Calculated density of states near the Fermi level, Poisson's ratio and Young's modulus of crystals that contain strontium

Calculations with PBEsol in the unnamed code yielded the density of states near the Fermi level, Poisson's ratio and Young's modulus of 9 crystals that contain strontium, which are listed below.

| crystal | structure | DOS within 0.2 eV of the Fermi level (states/eV per atom) | Poisson's ratio | Young's modulus (GPa) |
|---|---|---|---|---|
| SrRhGe3 | I4mm | 0.35 | 0.3039 | 106.7 |
| SrMgGe | P-6m2 | 0.53 | 0.2424 | 56.3 |
| SrCuPdGe2 | I-4m2 | 0.47 | 0.3180 | 94.5 |
| SrRhAs | P6_3/mmc | 0.91 | 0.3298 | 82.9 |
| SrNiGe3 | I4mm | 0.33 | 0.2742 | 115.4 |
| SrNbO3 | cubic perovskite | 0.23 | 0.3020 | 225.6 |
| Sr2ScRuO6 | Fm-3m | 0.33 | 0.2682 | 226.7 |
| SrMg2AlIn | I4mm | 0.55 | 0.3694 | 31.3 |
| SrPdP | P6_3/mmc | 0.60 | 0.3161 | 91.5 |

The highest density of states near the Fermi level in the table is that of SrRhAs, at 0.91 states/eV per atom, whereas SrNbO3, at 0.23 states/eV per atom, has the lowest. The Young's modulus tends to be lower where the density of states near the Fermi level is higher, although the trend is not strict. Not all crystals follow this pattern. The density of states near the Fermi level is higher for SrRhAs (0.91 states/eV per atom) than for SrMg2AlIn (0.55 states/eV per atom), whereas the Young's modulus of SrRhAs (82.9 GPa) is higher than that of SrMg2AlIn (31.3 GPa).